Table contents: formation energy, minimum optical phonon frequency and bulk modulus of 8 crystals of three elements, from PET-MAD-S 1.6 calculations performed with UPET. Mean atomic mass is determined by the formula and was not computed.

```
crystal          formation energy (eV/atom)  min. optical phonon at Γ (cm⁻¹)  bulk modulus (GPa)  mean atomic mass (u)
K4BrCl3 (R-3m)                      -2.2204                            53.67                17.9                    43
Zr3PtS8 (R-3m)                      -1.4068                           -32.64                41.8                    60
HfNb3N4 (C2/m)                      -1.2504                           130.07               274.1                    64
Y3ZnN (Pm-3m)                       -0.9224                            76.10                76.9                    69
TiWSi2 (Pmm2)                       -0.2480                           176.13               178.3                    72
CsSnAs (P6_3mc)                     -0.4865                            33.96                22.9                   109
OsSbP (Pmn2_1)                      -0.2758                           101.76               148.5                   114
Sr2CdPt (R3m)                       -0.5666                            64.64                34.8                   121
```

A higher minimum optical phonon frequency is mostly accompanied by a higher bulk modulus. K4BrCl3 deviates from this trend: its minimum optical phonon frequency (53.67 cm⁻¹) exceeds that of Zr3PtS8 (-32.64 cm⁻¹), yet its bulk modulus (17.9 GPa) is lower than that of Zr3PtS8 (41.8 GPa). Negative entries in the phonon table denote imaginary frequencies, which indicate that the structure is not stable in this form.